# A table of calculated densities of states near the Fermi level for crystals that contain niobium

Calculations with PBE in VASP gave the densities of states near the Fermi level for 10 crystals that contain niobium, which are tabulated below. The column for mean atomic mass followed from the composition alone and did not depend on the calculations.

| crystal | structure | DOS within 0.2 eV of the Fermi level (states/eV per atom) | mean atomic mass (u) |
|---|---|---|---|
| NbMnN | I4_1md | 0.69 | 54 |
| NbSi3Ge2C2 | P3m1 | 0.27 | 43 |
| NbAlTe2 | P-3m1 | 0.39 | 94 |
| NbN | wurtzite | 0.30 | 53 |
| HfTi2NbN4 | Pmm2 | 0.40 | 53 |
| NbMoO5 | I4mm | 0.29 | 38 |
| TaNb3B3C | R3m | 0.29 | 63 |
| NbB | Cmcm | 0.24 | 52 |
| NbVCN | R3m | 0.44 | 42 |
| Mg2NbGeO6 | R3 | 0.46 | 31 |

We found no systematic connection between the mean atomic mass and the density of states near the Fermi level here.